# Calculated mean nearest-neighbour distance, maximum zone-centre phonon frequency without LO shift and estimated Vickers hardness of crystals of three elements

Set: 14 crystals of three elements. Quantities: mean nearest-neighbour distance, maximum zone-centre phonon frequency without LO shift and estimated Vickers hardness. Source: PET-OMat-S+D3(BJ) calculations in UPET. Mean atomic mass is a property of the formula, not an output of the calculations.

| crystal | structure | mean nearest-neighbour distance (Å) | max. phonon at Γ, no LO shift (cm⁻¹) | mean atomic mass (u) | estimated Vickers hardness (GPa) |
|---|---|---|---|---|---|
| B4AsP3 | R3m | 1.96 | 807.0 | 26 | 21.73 |
| B3AsP2 | Imm2 | 1.96 | 810.3 | 28 | 21.35 |
| Ge3Sn3N8 | Imm2 | 2.00 | 805.3 | 49 | 17.80 |
| Si5SnN8 | Pm | 1.75 | 1065.1 | 27 | 12.89 |
| Si3Sn3N8 | C2 | 1.80 | 926.9 | 39 | 11.29 |
| Al2AsP | Pmn2_1 | 2.38 | 435.3 | 40 | 6.42 |
| GaAlAs2 | R3m | 2.46 | 361.5 | 62 | 6.03 |
| Al5Sb2P3 | I-4m2 | 2.44 | 430.1 | 47 | 5.30 |
| SiGeSn2 | R3m | 2.62 | 332.2 | 85 | 4.84 |
| In3AsP2 | Imm2 | 2.57 | 324.1 | 80 | 4.36 |
| In5As3P2 | C2 | 2.58 | 316.3 | 86 | 4.22 |
| Ga3InSb4 | P-43m | 2.69 | 211.2 | 101 | 3.75 |
| Ga2InSb3 | C222 | 2.69 | 210.8 | 103 | 3.54 |
| In5Sb2As3 | C2 | 2.69 | 213.6 | 104 | 3.35 |

In most cases, where the mean atomic mass is higher, the estimated Vickers hardness is lower. Not all pairs follow the trend. Ge3Sn3N8 has a higher mean atomic mass than Si3Sn3N8 (49 u vs. 39 u). Its estimated Vickers hardness is higher, though: 17.80 GPa vs. 11.29 GPa. Group 1: the 5 crystals that contain indium, mean estimated Vickers hardness 3.84 GPa. Group 2: all others, mean estimated Vickers hardness 11.96 GPa. The estimated Vickers hardness spans from 3.35 GPa for In5Sb2As3 to 21.73 GPa for B4AsP3.